Calculated values of density, net spin moment per atom, volume per atom and band gap for 7 crystals that contain chlorine follow. Method: PBEsol. Program: VASP.

\begin{tabular}{lrrrrr}
\hline
crystal & structure & density (g/cm³) & net moment per atom (μB) & volume per atom (Å³) & band gap (eV) \\
\hline
KCrCl3 & cubic perovskite & 2.8 & 0.80 & 23.14 & 0.0 \\
CsCuCl3 & P6\_3/mmc & 4.0 & 0.20 & 25.46 & 0.0 \\
ZrVCl6 & Fm-3m & 2.6 & 0.38 & 28.65 & 0.4 \\
FeCuCl4 & Cmmm & 3.6 & 0.72 & 20.10 & 0.0 \\
Fe2NCl & P3m1 & 5.2 & 1.08 & 12.77 & 0.0 \\
Mn3NCl3 & Pm-3m & 4.2 & 1.99 & 16.08 & 0.0 \\
Pr2MnN2Cl2 & I4/mmm & 6.3 & 1.02 & 16.28 & 0.0 \\
\hline
\end{tabular}

ZrVCl6 has the largest volume per atom in the table (28.65 Å³), Fe2NCl the smallest volume per atom (12.77 Å³). Net spin moment per atom and volume per atom tend to run opposite ways: a larger net spin moment per atom mostly means a smaller volume per atom. KCrCl3 is an exception: its net spin moment per atom is larger than that of FeCuCl4 (0.80 μB against 0.72 μB), yet its volume per atom is larger (23.14 Å³ against 20.10 Å³). Of the crystals, 3 contain nitrogen. Their mean volume per atom is 15.04 Å³, against 24.34 Å³ for the rest.

Band gaps from PBEsol usually fall short of measured values.